## Defect formation energy and outward shift of the neighbours of platinum vacancies from calculation

We report the defect formation energy and outward shift of the neighbours of 10 platinum vacancies. Each value was calculated with PBEsol, as implemented in the unnamed code.

<table>
<tr><th>crystal</th><th>crystal structure</th><th>defect</th><th>defect formation energy (eV)</th><th>mean outward shift of neighbours (Å)</th></tr>
<tr><td>Ni2Pt2Si3Ge</td><td>Pm</td><td>Pt vacancy (site 2 of 2), cell of 31 atoms</td><td>2.0</td><td>-0.1</td></tr>
<tr><td>NiPd2PtSi4</td><td>Pm</td><td>Pt vacancy (site 1 of 2), cell of 31 atoms</td><td>2.5</td><td>-0.1</td></tr>
<tr><td>Pt6RhIr</td><td>P-6m2</td><td>Pt vacancy (site 1 of 2), cell of 23 atoms</td><td>1.0</td><td>-0.1</td></tr>
<tr><td>PtSi</td><td>Pnma</td><td>Pt vacancy, −2% biaxial strain in the (001) plane, cell of 31 atoms</td><td>1.4</td><td>-0.1</td></tr>
<tr><td>ThPt2</td><td>cubic Laves</td><td>Pt vacancy, cell of 23 atoms</td><td>2.8</td><td>-0.1</td></tr>
<tr><td>NiPtSi2</td><td>Pm</td><td>Pt vacancy (site 3 of 3), cell of 23 atoms</td><td>2.1</td><td>-0.1</td></tr>
<tr><td>Ni6Pt2Si3Ge</td><td>Pm</td><td>Pt vacancy (next to 7 Ni, 1 Pt and 5 Si), cell of 23 atoms</td><td>1.4</td><td>-0.1</td></tr>
<tr><td>YPt2Si2</td><td>P4/nmm</td><td>Pt vacancy (5-fold site), cell of 29 atoms</td><td>3.1</td><td>-0.3</td></tr>
<tr><td>PtBi2</td><td>Pa-3</td><td>Pt vacancy, cell of 23 atoms</td><td>0.9</td><td>-0.1</td></tr>
<tr><td>PtBi</td><td>NiAs type</td><td>Pt vacancy, cell of 47 atoms</td><td>0.1</td><td>0.0</td></tr>
</table>

The defect formation energy is highest for the Pt vacancy in YPt2Si2 (3.1 eV) and lowest for the Pt vacancy in PtBi (0.1 eV). Where the outward shift of the neighbours is larger, the defect formation energy is usually lower. For the 6 crystals that contain silicon, the mean defect formation energy is 2.1 eV. The remaining crystals average 1.2 eV.